This table gives calculated values of the substitution energy, distance to the site's neighbours and change in volume per atom for 11 mercury-doped crystals. All values come from PBEsol calculations run in VASP.

| crystal | crystal structure | defect | substitution energy (eV) | mean distance to neighbours (Å) | change in volume (%) |
|---|---|---|---|---|---|
| InSb | zinc blende | Hg-doped, cell of 32 atoms | 0.508 | 2.78 | -0.416 |
| GaSb | zinc blende | Hg-doped, cell of 32 atoms | 0.563 | 2.74 | 0.350 |
| Al3Sb2As | P3m1 | Hg-doped, cell of 24 atoms | 1.004 | 2.71 | 0.788 |
| GaInCu2Se4 | I-4 | Hg-doped, cell of 32 atoms | 1.175 | 2.63 | 1.155 |
| NaInSe2 | R-3m | Hg-doped, cell of 28 atoms | 1.966 | 2.81 | 0.125 |
| Sc3InN4 | I4/mmm | Hg-doped, cell of 32 atoms | 2.937 | 2.36 | 0.596 |
| AlAgS2 | I-42d | Hg-doped, cell of 32 atoms | 3.391 | 2.51 | 1.825 |
| NaF | rock salt | Hg-doped, cell of 32 atoms | 4.597 | 2.50 | 4.065 |
| InGaZnO4 | R3m | Hg-doped, cell of 28 atoms | 5.628 | 2.15 | 3.528 |
| AlGa2N3 | Cmc2_1 | Hg-doped, cell of 24 atoms | 7.010 | 2.19 | 4.245 |
| AlBiO3 | R3c | Hg-doped, cell of 40 atoms | 9.367 | 2.32 | 4.676 |

Of all crystals in the table, Hg-doped AlBiO3 has the highest substitution energy (9.367 eV), and Hg-doped InSb has the lowest substitution energy (0.508 eV). Crystals with a larger change in volume per atom tend to have a higher substitution energy as well. Hg-doped Al3Sb2As and Hg-doped NaInSe2 go against this tendency. The change in volume per atom is 0.788 % for Hg-doped Al3Sb2As and 0.125 % for Hg-doped NaInSe2, so it is larger for Hg-doped Al3Sb2As, but the substitution energy of Hg-doped Al3Sb2As is lower: 1.004 eV compared with 1.966 eV. Averaged over the 3 crystals that contain antimony, the substitution energy comes to 0.692 eV. The other crystals average 4.509 eV.

Each defect is neutral. Atoms added or removed are exchanged with the pure elements, and the energies are given on that basis.